Crystals of space group Cm: band gap and effective electron mass

For 11 crystals of space group Cm, the band gap and effective electron mass were calculated with LDA. The calculations were done in GPAW. The table shows the results. These calculations start from structures that had already been relaxed with r2SCAN. The mean atomic mass depends only on the chemical formula. It is therefore not a calculated property.

\begin{tabular}{lrrr}
\hline
crystal & band gap (eV) & electron mass (mₑ) & mean atomic mass (u) \\
\hline
ZrSi2GeO8 & 3.65 & 0.59 & 29.0 \\
ZrHf2GeO8 & 3.52 & 0.98 & 54.1 \\
Mg2TiSiO6 & 3.44 & 1.73 & 22.1 \\
Ga3InTe2S4 & 1.70 & 0.21 & 70.7 \\
Al8AsP7 & 1.35 & 0.31 & 31.7 \\
ZnCd3S4 & 1.00 & 0.11 & 66.4 \\
MnCdTe2 & 0.91 & 0.15 & 105.6 \\
ZnCd9Hg2S12 & 0.63 & 0.08 & 77.6 \\
Zn4Be2Cd3Hg3S12 & 0.57 & 0.11 & 66.8 \\
Ge5Te4S & 0.48 & 0.23 & 90.6 \\
Ge3Sb2Te3Se3 & 0.40 & 0.18 & 98.3 \\
\hline
\end{tabular}

In most cases, a larger band gap goes with a larger effective electron mass. Comparing ZnCd3S4 and Ge5Te4S shows an exception. The band gap is larger for ZnCd3S4 (1.00 eV) than for Ge5Te4S (0.48 eV). The effective electron mass, however, is smaller for ZnCd3S4 (0.11 mₑ) than for Ge5Te4S (0.23 mₑ).

Another case is ZnCd9Hg2S12 compared with Ge3Sb2Te3Se3. Here ZnCd9Hg2S12 has 0.63 eV for the band gap and Ge3Sb2Te3Se3 has 0.40 eV. For the effective electron mass, the value of ZnCd9Hg2S12 is 0.08 mₑ and that of Ge3Sb2Te3Se3 is 0.18 mₑ. This means that ZnCd9Hg2S12 has the larger band gap but a smaller effective electron mass. The largest effective electron mass in the table belongs to Mg2TiSiO6 (1.73 mₑ). The smallest effective electron mass belongs to ZnCd9Hg2S12 (0.08 mₑ).